For 11 crystals of space group P2_1/m, the band gaps were calculated with r2SCAN+rVV10 using VASP, and the results are collected in the table below. The crystal structures were relaxed beforehand with PBE+D3(BJ), a different method from the one used for the values here. Unlike the other columns, the mean atomic mass is taken from the formula rather than from the calculations.

| crystal | mean atomic mass (u) | band gap (eV) |
|---|---|---|
| TaVO5 | 44.56 | 2.06 |
| HfTiN2Cl2 | 54.21 | 1.43 |
| SbAsS2I2 | 85.77 | 1.11 |
| Sn2SeS3 | 68.76 | 1.09 |
| ZnSnO2 | 54.02 | 1.04 |
| Mo2SeS3 | 61.18 | 0.79 |
| TiS3 | 36.01 | 0.52 |
| BiSbTe3 | 142.71 | 0.26 |
| HfTeS2 | 92.55 | 0.00 |
| Al4O3 | 22.28 | 0.00 |
| Pt2Se3S | 109.86 | 0.00 |

Within this set, knowing the band gap of a crystal says little about its mean atomic mass.